## Formation energy, net spin moment per atom and volume per atom for a set of crystals that contain manganese

Calculations with PBE+U in VASP 6.6.1 supply the formation energy, net spin moment per atom and volume per atom of 10 crystals that contain manganese, and these values make up the table below. The mean atomic mass is given for reference. It is determined by the formula rather than by the calculations.

```
crystal	mean atomic mass (u)	formation energy (eV/atom)	net moment per atom (μB)	volume per atom (Å³)
Na2YMnF7 (Imma)	29	-3.497	0.00	15.60
BaMnCoF7 (C2)	38	-3.093	0.00	13.95
Ba2MnRuO6 (C2/m)	53	-2.389	0.17	13.88
Ba2HfMnO6 (P4/mmm)	60	-3.108	0.00	13.84
Mn2Ag5O6 (P-31m)	57	-0.992	0.54	13.15
Sr4Ti2MnO10 (I4/mmm)	39	-3.197	0.20	12.80
Sr3HfMn2O9 (P-3m1)	46	-2.873	0.00	12.71
MnAlCuF6 (P-31c)	29	-2.916	0.56	12.12
La2MnNiO6 (P2_1/c)	49	-2.840	0.50	12.03
MnFeAgO4 (Pnma)	40	-1.305	1.14	11.82
```

A larger net spin moment per atom is generally accompanied by a smaller volume per atom in this table. One exception is Ba2MnRuO6. Its net spin moment per atom of 0.17 μB exceeds the 0.00 μB of Sr3HfMn2O9, while its volume per atom, at 13.88 Å³, is larger than that of Sr3HfMn2O9, at 12.71 Å³. The 3 crystals that contain barium have a mean net spin moment per atom of 0.06 μB, the others one of 0.42 μB.